### Change in volume per atom and distance to the site's neighbours of point defects in crystals that contain zirconium

This brief covers 6 point defects in crystals that contain zirconium. Their change in volume per atom and distance to the site's neighbours were calculated with PBEsol, run in the unnamed plane-wave code.

| crystal | crystal structure | defect | change in volume (%) | mean distance to neighbours (Å) |
|---|---|---|---|---|
| ZrTiF6 | Fm-3m | Hf-doped, cell of 32 atoms | 0.1 | 2.012 |
| MgZr2PbS6 | Pmm2 | Ta-doped, cell of 30 atoms | -1.1 | 2.403 |
| Zr4CN3 | C2/m | 8.33% S | 2.8 | 2.451 |
| Zr2HfTiSi4 | Pm | 12.5% Ta | -1.0 | 2.701 |
| ZrTiSn2 | Pmn2_1 | As-doped, cell of 32 atoms | -1.0 | 2.883 |
| ZrV2 | I4_1/amd | Hf-doped, +2.4% biaxial strain in the (001) plane, cell of 24 atoms | -0.2 | 3.039 |

The data show no evident relation between the distance to the site's neighbours and the change in volume per atom. The distance to the site's neighbours of Hf-doped ZrV2 is the largest in the table, at 3.039 Å, and that of Hf-doped ZrTiF6 the smallest, at 2.012 Å.